Crystals with the rock-salt structure: lattice parameter a and density

I calculated the lattice parameter a and density of 12 crystals with the rock-salt structure with LDA, using VASP 6.6.1, and the values are collected in the table below. Keep in mind that the mean atomic mass is not a computed result. It is fixed by the composition.

```
crystal  a (Å)  density (g/cm³)  mean atomic mass (u)
BiSb      6.26              9.0                165.37
ReSb      5.38             13.2                153.99
LaTe      6.35              6.9                133.25
LaSe      5.98              6.8                108.94
LaS       5.77              5.9                 85.48
CeN       4.97              8.3                 77.06
ZnSe      5.22              6.7                 72.18
MnSe      5.09              6.7                 66.95
NbC       4.43              8.0                 52.46
NiSi      4.65              5.8                 43.39
GaN       4.19              7.6                 41.87
NaB       5.20              1.6                 16.90
```

LaTe comes out on top in lattice parameter a at 6.35 Å, while GaN sits at the bottom with 4.19 Å. I see a general trend: a higher mean atomic mass usually comes with a larger lattice parameter a. I'd point out NbC and NaB as a counterexample. NbC has a mean atomic mass of 52.46 u and NaB one of 16.90 u, while their lattice parameters a are 4.43 Å and 5.20 Å, so the lattice parameter a of NbC is smaller. ReSb is another exception: its mean atomic mass is higher than that of LaSe (153.99 u against 108.94 u), yet its lattice parameter a is smaller (5.38 Å against 5.98 Å). If I take only the 3 crystals that contain lanthanum, the lattice parameter a averages 6.03 Å. The others average 5.04 Å. The lattice parameter a goes up with each heavier member of the group: LaS 5.77 Å, LaSe 5.98 Å, LaTe 6.35 Å. LDA usually gives volumes slightly smaller than measured, and so densities slightly too high.